Calculations with PBE+D3, carried out in CP2K, provided the band gaps of the 7 crystals of space group P6_3mc given in the table. All calculations were performed on structures previously relaxed with PBE. The mean atomic mass is given for reference and is derived from the chemical formula alone.

| crystal | band gap (eV) | mean atomic mass (u) |
|---|---|---|
| SnC | 1.54 | 65 |
| GaInBiI | 0.00 | 130 |
| MgS | 3.23 | 28 |
| KNaAu4 | 0.00 | 142 |
| ZnS | 1.98 | 49 |
| CdS | 1.04 | 72 |
| HgS | 0.00 | 116 |

The mean atomic masses and band gaps in the table are broadly anticorrelated: crystals with a higher mean atomic mass mostly show a smaller band gap.